This page lists the volume per atom, density and formation energy of 20 crystals of space group P-3m1. I calculated all values with PBEsol in VASP 6.6.1.

```
crystal      volume per atom (Å³)  density (g/cm³)  formation energy (eV/atom)
Lu2Mg3Sc                     24.1             5.37                       −0.02
InFe2Rh3                     14.1            10.49                       −0.09
CrNiTe2                      18.9             8.03                       −0.09
CdAuSn2                      24.5             9.28                       −0.11
CuAu5Sn6                     21.8            11.20                       −0.20
Ga2Pt9Sn                     15.2            18.37                       −0.44
SrGa2H2                      15.0             5.06                       −0.47
Hf3Ti3Al2C4                  13.7             7.87                       −0.82
BaAg2O2                      16.9             7.55                       −0.96
TiCrN2                        8.9             5.97                       −1.23
CdFe2SiO6                    10.6             5.47                       −1.31
Li2AgHF2                      9.9             4.48                       −1.42
KTlCl2                       31.2             4.19                       −1.45
Zr4Nb2CN5                    11.4             7.65                       −1.53
Cs2NaI3                      47.1             3.93                       −1.58
Sc5RuN6                      10.8             5.25                       −1.70
BaLi2MgP2O8                  11.8             3.67                       −2.66
LaSc2AlO6                    13.0             4.51                       −3.16
ScAl3O6                       9.7             3.79                       −3.18
Pr2O3                        14.5             7.55                       −3.44
```

Crystals with a higher formation energy mostly have a higher density as well, though not in every case. Li2AgHF2 does not fit the trend. Compared with Pr2O3, its formation energy is higher (−1.42 eV/atom against −3.44 eV/atom), while its density is lower (4.48 g/cm³ against 7.55 g/cm³). Density ranges from 3.67 g/cm³ for BaLi2MgP2O8 up to 18.37 g/cm³ for Ga2Pt9Sn. Whether these crystals can all be made is outside what the calculations show, and a few of them exist only on paper.